Calculated band gap, effective electron mass and volume per atom for crystals that contain oxygen

These 16 crystals that contain oxygen are listed with their band gap, effective electron mass and volume per atom, which we calculated with PBE in VASP. Volumes from PBE are usually slightly larger than measured ones, and densities correspondingly slightly lower.

```
crystal       structure  band gap (eV)  electron mass (mₑ)  volume per atom (Å³)
LaGaIn2O6            R3           1.80                0.25                  13.1
MgZn2WO6           I4/m           1.57                0.31                  11.3
La2SO6             C2/c           4.75                2.06                  14.0
Ba2SrHf3O9         Cmmm           3.63                0.49                  14.6
Li2MgSi2O6          R-3           3.50                0.44                  10.5
Lu2MgO4          I4/mmm           3.26                0.34                  11.6
ScBiO3               Cm           2.44                0.45                  14.5
LuScSiGeO7           P1           4.54                0.51                  12.7
Na8S3O            Pm-3m           2.03                0.30                  21.3
SiO2             P6_322           5.44                0.57                  16.3
K2Sr2Si2O7          P-3           3.19                0.51                  17.8
Ba2CaZrHf2O9       Amm2           3.44                0.58                  14.7
LaLuO3           P2_1/m           4.00                1.48                  14.6
SnSiO4             F222           2.51                0.60                  17.8
Al3InO6              Pc           3.30                0.33                   9.5
Na2WO4           spinel           4.92                0.54                  14.1
```

La2SO6 has the largest effective electron mass in the table, 2.06 mₑ, while LaGaIn2O6 has the smallest, 0.25 mₑ. Sort by effective electron mass and the band gap mostly climbs along, though a few crystals step out of line. The trend fails for SnSiO4 and Ba2SrHf3O9. SnSiO4 leads in effective electron mass, 0.60 mₑ to 0.49 mₑ, and yet its band gap of 2.51 eV is smaller than the 3.63 eV of Ba2SrHf3O9.